Here are 10 crystals of two elements with their cohesive energies, calculated with r2SCAN+rVV10 using the unnamed plane-wave code. Keep in mind that the mean atomic mass comes from the formula, not from the calculations.

```json
[
  {"crystal": "Ge3Si (I4/mmm)", "mean atomic mass (u)": 61.5, "cohesive energy (eV/atom)": 3.63},
  {"crystal": "Mo2N (I4_1/amd)", "mean atomic mass (u)": 68.6, "cohesive energy (eV/atom)": 5.97},
  {"crystal": "ZnSe (F-43m)", "mean atomic mass (u)": 72.2, "cohesive energy (eV/atom)": 3.02},
  {"crystal": "BN (R3m)", "mean atomic mass (u)": 12.4, "cohesive energy (eV/atom)": 6.96},
  {"crystal": "CdS (Fm-3m)", "mean atomic mass (u)": 72.2, "cohesive energy (eV/atom)": 2.95},
  {"crystal": "Ti3Al (P6_3/mmc)", "mean atomic mass (u)": 42.6, "cohesive energy (eV/atom)": 4.92},
  {"crystal": "PbTe (Pnma)", "mean atomic mass (u)": 167.4, "cohesive energy (eV/atom)": 3.25},
  {"crystal": "SnCl (P6_3mc)", "mean atomic mass (u)": 77.1, "cohesive energy (eV/atom)": 3.06},
  {"crystal": "ZnS (P6_3mc)", "mean atomic mass (u)": 48.7, "cohesive energy (eV/atom)": 3.35},
  {"crystal": "HgF (I4/mmm)", "mean atomic mass (u)": 109.8, "cohesive energy (eV/atom)": 2.19}
]
```

In terms of cohesive energy, the range runs from 2.19 eV/atom for HgF up to 6.96 eV/atom for BN. Crystals with a higher mean atomic mass mostly have a lower cohesive energy, though not in every case. Against this, PbTe has a higher mean atomic mass than CdS (167.4 u against 72.2 u), while its cohesive energy is higher: 3.25 eV/atom against 2.95 eV/atom.